Comparison of crystals that contain nitrogen by formation energies

Runs with revPBE in SIESTA give the formation energies of 8 crystals that contain nitrogen shown below. Mean atomic masses come from the chemical formulas, not from the calculations.

```
crystal,formation energy (eV/atom),mean atomic mass (u)
ScN (P6_3/mmc),-1.906,29
ZrHf2N4 (spinel),-1.710,72
Sc2AlN3 (Cmc2_1),-1.648,26
Hf3NbN4 (P4/mmm),-1.598,86
Si3N4 (Fd-3m),-0.912,20
ZrWN2 (R-3m),-0.826,76
Al2PN (P-4m2),-0.737,25
WMoN2 (P3m1),-0.200,77
```

The formation energy ranges from -1.906 eV/atom for ScN to -0.200 eV/atom for WMoN2. Sorted by mean atomic mass, the crystals show no clear pattern in formation energy.